This table contains 6 crystals that contain lead. For each, the density, longitudinal speed of sound and elastic constant C44 were calculated with WC in GPAW 26.7.0.

| crystal | structure | density (g/cm³) | longitudinal speed of sound (km/s) | C44 (GPa) |
|---|---|---|---|---|
| LiPb | CsCl type | 8.1 | 2.61 | 17.5 |
| PbS | rock salt | 7.8 | 3.68 | 19.3 |
| BaGe2PbO6 | Fm-3m | 8.3 | 6.29 | 147.0 |
| PbSe | rock salt | 8.4 | 3.35 | 16.7 |
| Mg2Pb | antifluorite | 5.3 | 3.66 | 26.2 |
| SrGe2PbO6 | Fm-3m | 7.9 | 6.63 | 143.8 |

Ordering the crystals by elastic constant C44 shows that the longitudinal speed of sound is generally higher where the elastic constant C44 is higher. The tendency does not hold for LiPb compared with PbSe. Although the elastic constant C44 of LiPb is higher, at 17.5 GPa against 16.7 GPa, its longitudinal speed of sound of 2.61 km/s is lower than the 3.35 km/s of PbSe. BaGe2PbO6 shows the highest elastic constant C44 in the table, 147.0 GPa. The lowest elastic constant C44, 16.7 GPa, belongs to PbSe.